Progress table: mean nearest-neighbour distance and work function of films that contain silver

I have now computed mean nearest-neighbour distance and work function for 12 films that contain silver with PBEsol, running VASP, and the results are collected in the following table.

| crystal | crystal structure | film | mean nearest-neighbour distance (Å) | work function (eV) |
|---|---|---|---|---|
| CuAgO4(110) | Imma | 4.1 Å | 1.7826 | 7.4 |
| Ag3CO2(101) | – | 8 Å, C at the surface | 2.0219 | 5.2 |
| BaAgF6(11-20) | R-3m | 11.3 Å | 2.0758 | 7.8 |
| Ag2PdO2(010) | Immm | 9.0 Å | 2.1234 | 5.3 |
| Zn4Ni3Ag(010) | Cmmm | 6.0 Å | 2.4466 | 4.6 |
| AgW3(010) | Immm | 6.6 Å | 2.6755 | 5.1 |
| AgPt(11-20) | R-3m | 8.3 Å | 2.6916 | 4.8 |
| AgAuPt2(010) | C2/m | 4.2 Å | 2.6917 | 5.0 |
| AgW2(110) | – | 13 Å, Ag at the surface | 2.7085 | 4.6 |
| Li3Ag(0001) | P6_3/mmc | 9.3 Å | 2.7308 | 3.5 |
| Ag3Au(11-20) | R-3m | 5.8 Å | 2.7661 | 4.5 |
| Zr2Ag(001) | I4/mmm | 17.9 Å | 2.9674 | 3.8 |

I see a general tendency for a larger work function to go with a smaller mean nearest-neighbour distance. The trend does not hold for AgAuPt2(010) and Zn4Ni3Ag(010). Although the work function of AgAuPt2(010) is larger (5.0 eV compared with 4.6 eV), its mean nearest-neighbour distance of 2.6917 Å is larger than the 2.4466 Å of Zn4Ni3Ag(010). I find the largest mean nearest-neighbour distance for Zr2Ag(001), at 2.9674 Å, and the smallest mean nearest-neighbour distance for CuAgO4(110), at 1.7826 Å.